# Band gaps of crystals that contain yttrium

We calculated the band gaps of 13 crystals that contain yttrium with r2SCAN+rVV10, using VASP 6.6.1, and collect the values below. The crystal structures had been relaxed with PBE+D3(BJ) before these calculations. The mean atomic mass is not a result of the calculations. It follows directly from the formula.

| crystal | mean atomic mass (u) | band gap (eV) |
|---|---|---|
| Y2SeS2 (P-3m1) | 64.2 | 1.701 |
| YIO (P4/nmm) | 77.3 | 3.823 |
| YBr3 (C2/m) | 82.2 | 4.098 |
| YCl3 (C2/m) | 48.8 | 5.059 |
| YTaBr7Cl (P1) | 86.5 | 1.709 |
| Y2TeSeO (R3m) | 80.1 | 0.697 |
| YVBr2N2 (R3m) | 54.6 | 1.010 |
| YSb3Te6 (R3m) | 122.0 | 0.345 |
| YAlB2N4 (P3m1) | 24.2 | 0.000 |
| Y2Se3 (R-3m) | 82.9 | 1.911 |
| YCl (R-3m) | 62.2 | 0.000 |
| YF3 (Immm) | 36.5 | 7.777 |
| YTaBr2Cl6 (P1) | 64.2 | 1.848 |

In these data, the mean atomic mass does not follow the band gap in any clear way.

Calculations of this kind do not show whether all of these crystals can be made. Some exist only on paper.